Calculations with SevenNet-l3i5 in SevenNet 0.13.0 have given us the defect formation energy and maximum shift of a host atom of 13 point defects in crystals that contain sulfur, which are set out in the table below.

\begin{tabular}{lrrrr}
\hline
crystal & crystal structure & defect & defect formation energy (eV) & max. shift of a host atom (Å) \\
\hline
Al2CdS4 & spinel & Cd interstitial, cell of 29 atoms & 2.75 & 1.722 \\
LuS & rock salt & B interstitial, cell of 33 atoms & 2.45 & 1.036 \\
Zn6SeS5 & P3m1 & S vacancy (site 3 of 5), cell of 35 atoms & 3.73 & 1.034 \\
Zn4S3O & P-43m & H interstitial, cell of 33 atoms & 0.16 & 0.996 \\
MgZn3HgS5 & R3m & S vacancy (next to 3 Hg and 1 Zn), cell of 29 atoms & 1.01 & 0.599 \\
ZnHgS2 & R3m & Hg vacancy, cell of 27 atoms & 1.59 & 0.342 \\
Pb5SeS4 & R-3m & Li interstitial, cell of 31 atoms & -0.81 & 0.294 \\
NbS2 & – & S-on-Nb antisite, sheet, cell of 36 atoms & 1.81 & 0.276 \\
LiAuS & Fddd & Li vacancy, cell of 23 atoms & 2.12 & 0.226 \\
MnS & R-3m & H interstitial, cell of 29 atoms & 1.23 & 0.187 \\
Mo3Te2S4 & – & S vacancy (site 1 of 4), sheet, cell of 26 atoms & 2.00 & 0.125 \\
Zn5Se2S3 & Cm & Zn vacancy (site 5 of 5), cell of 29 atoms & 3.73 & 0.115 \\
Pb5Se2S3 & R-3m & S vacancy (site 1 of 2), cell of 29 atoms & 1.71 & 0.109 \\
\hline
\end{tabular}

Of all the entries, the Cd interstitial in Al2CdS4 shows the largest maximum shift of a host atom, namely 1.722 Å, and the S vacancy in Pb5Se2S3 the smallest, namely 0.109 Å. No consistent trend links the defect formation energy to the maximum shift of a host atom across these crystals.